# Lattice parameter a, band gap and density of crystals of space group Pm-3m

The table lists the lattice parameter a, band gap and density of 8 crystals of space group Pm-3m, calculated with AM05+U in VASP 6.6.1. Values of the mean atomic mass follow from the composition and were not obtained from the calculations.

| crystal | a (Å) | band gap (eV) | density (g/cm³) | mean atomic mass (u) |
|---|---|---|---|---|
| Sr3CaO4 | 5.07 | 3.2 | 4.67 | 45.9 |
| Sc3InN | 4.42 | 0.0 | 5.06 | 52.7 |
| Sr3NiO4 | 4.97 | 0.8 | 5.20 | 48.2 |
| BaSr3O4 | 5.25 | 2.4 | 5.31 | 58.0 |
| Y3InN | 4.76 | 0.0 | 6.08 | 79.1 |
| Sr3PbO4 | 5.16 | 1.6 | 6.46 | 66.8 |
| InNi3N | 3.82 | 0.0 | 9.12 | 61.0 |
| Co3InN | 3.78 | 0.0 | 9.38 | 61.1 |

A larger lattice parameter a usually goes together with a larger band gap in this table. The trend is broken by BaSr3O4 and Sr3CaO4. With 5.25 Å, BaSr3O4 has a larger lattice parameter a than Sr3CaO4 with 5.07 Å, but the band gap of BaSr3O4 (2.4 eV) is smaller than that of Sr3CaO4 (3.2 eV).

The lattice parameter a ranges from 3.78 Å for Co3InN to 5.25 Å for BaSr3O4. For the 4 crystals that contain indium, the mean lattice parameter a is 4.20 Å. The rest have a mean of 5.11 Å.